The table that follows gathers 15 crystals that contain silicon together with their phonon-limited resistivity at 300 K, electron–phonon coupling constant and density of states near the Fermi level. The values are not measured but calculated, with r2SCAN as implemented in the unnamed plane-wave code.

| crystal | structure | resistivity from phonons at 300 K (μΩ cm) | electron–phonon coupling λ | DOS within 0.2 eV of the Fermi level (states/eV per atom) |
|---|---|---|---|---|
| TiTaSi | P-62m | 94.1 | 0.37 | 0.76 |
| NbMoSi | P-62m | 63.8 | 0.32 | 0.36 |
| NbMo2Si6 | C222 | 43.7 | 0.28 | 0.27 |
| TiTa3Si2 | Fmm2 | 34.7 | 0.43 | 0.58 |
| Ti3Nb3Si4 | Amm2 | 27.8 | 0.24 | 0.35 |
| PtSi2 | Pnnm | 27.2 | 0.42 | 0.31 |
| CoPtSiGe | Pmn2_1 | 24.3 | 0.25 | 0.18 |
| TiV2Si6 | C222 | 19.2 | 0.23 | 0.31 |
| Ti2MoSi6 | C222 | 17.2 | 0.24 | 0.27 |
| W2SiGe | P-6m2 | 15.1 | 0.21 | 0.30 |
| WMoSi4 | P4/mmm | 13.6 | 0.09 | 0.07 |
| TaWSi2Ge2 | Cmmm | 13.5 | 0.23 | 0.23 |
| TiTaSi3Ge | C2 | 12.8 | 0.20 | 0.25 |
| W2Si3Ge | Amm2 | 12.5 | 0.09 | 0.08 |
| Ta2Si3Ge | P4mm | 10.7 | 0.30 | 0.26 |

A higher phonon-limited resistivity at 300 K goes, in most cases, with a higher density of states near the Fermi level. Consider WMoSi4 and Ta2Si3Ge. The phonon-limited resistivity at 300 K is 13.6 μΩ cm for WMoSi4 and 10.7 μΩ cm for Ta2Si3Ge, so WMoSi4 has the higher phonon-limited resistivity at 300 K. Its density of states near the Fermi level, however, is lower: 0.07 states/eV per atom, as against 0.26 states/eV per atom. If I take only the 6 crystals that contain titanium, the mean density of states near the Fermi level comes to 0.42 states/eV per atom. The remaining crystals give a mean of 0.23 states/eV per atom. No crystal in the table exceeds TiTaSi in density of states near the Fermi level (0.76 states/eV per atom), and none falls below WMoSi4 (0.07 states/eV per atom).